Crystals that contain manganese: calculated net spin moment per atom, density of states near the Fermi level and degree of spin polarisation near the Fermi level

For 13 crystals that contain manganese, the table lists the net spin moment per atom, density of states near the Fermi level and degree of spin polarisation near the Fermi level as computed with PBEsol. I ran all calculations in FLEUR MaX-R8.1. The geometries come from an earlier relaxation with r2SCAN, not from the method used for the properties.

| crystal | structure | net moment per atom (μB) | DOS within 0.2 eV of the Fermi level (states/eV per atom) | degree of spin polarisation (%) |
|---|---|---|---|---|
| ZrMn2 | cubic Laves | 0.54 | 1.14 | 45.97 |
| LaMnO3 | cubic perovskite | 0.72 | 0.24 | 25.83 |
| SrMnCuAs2 | I-4m2 | 0.78 | 0.33 | 42.27 |
| SrMnAuAs2 | I-4m2 | 0.81 | 0.25 | 65.45 |
| MnB | I4_1/amd | 0.86 | 0.71 | 25.23 |
| MnGaNi2 | Heusler | 1.01 | 0.70 | 32.26 |
| Mn2Ni5Pt | P4/mmm | 1.19 | 1.05 | 11.36 |
| MnPtGe | P4_2/mmc | 1.37 | 0.50 | 10.03 |
| MnPtSb | P4_2/mmc | 1.47 | 0.47 | 12.78 |
| MnPtAs | P4_2/mmc | 1.47 | 0.45 | 8.22 |
| Mn3Ge | Cu3Au type | 1.77 | 1.17 | 54.94 |
| MnFe2NiPt2 | P4/mmm | 1.81 | 0.91 | 55.56 |
| MnO | wurtzite | 2.50 | 0.11 | 52.95 |

Sorting the crystals by net spin moment per atom reveals no clear pattern in the density of states near the Fermi level. In terms of density of states near the Fermi level, Mn3Ge (1.17 states/eV per atom) and MnO (0.11 states/eV per atom) mark the two ends of the set. Averaged over the 3 crystals that contain arsenic, the density of states near the Fermi level is 0.34 states/eV per atom. The remaining crystals average 0.70 states/eV per atom.